## Computed ionisation energy and minimum direct gap across films that contain tellurium

Below are 7 films that contain tellurium with their ionisation energy and minimum direct gap. All values were calculated with PBE using GPAW. Each structure had first been relaxed with r2SCAN.

| crystal | crystal structure | film | ionisation energy (eV) | minimum direct gap (eV) |
|---|---|---|---|---|
| ZnCdTe2(11-20) | P3m1 | 8.8 Å | 5.357 | 1.840 |
| AuTeI(001) | P2_1/c | 10.7 Å | 5.670 | 1.008 |
| HgCdTe2(11-20) | R3m | 7.0 Å | 5.009 | 1.108 |
| GeSnTe2(010) | Cm | 12.9 Å | 4.693 | 0.780 |
| MgTe(11-20) | wurtzite | 13.8 Å | 5.890 | 2.578 |
| SnPb2Te2Se(100) | Imm2 | 8.9 Å | 4.376 | 0.544 |
| ZnCd2Te3(100) | Imm2 | 4.5 Å | 5.314 | 2.302 |

As a tendency, a larger minimum direct gap goes with a higher ionisation energy. Compare ZnCd2Te3(100) with AuTeI(001): the minimum direct gap is 2.302 eV against 1.008 eV, so larger for ZnCd2Te3(100), while the ionisation energy of ZnCd2Te3(100) is lower, 5.314 eV against 5.670 eV. The highest ionisation energy belongs to MgTe(11-20) and the lowest ionisation energy to SnPb2Te2Se(100).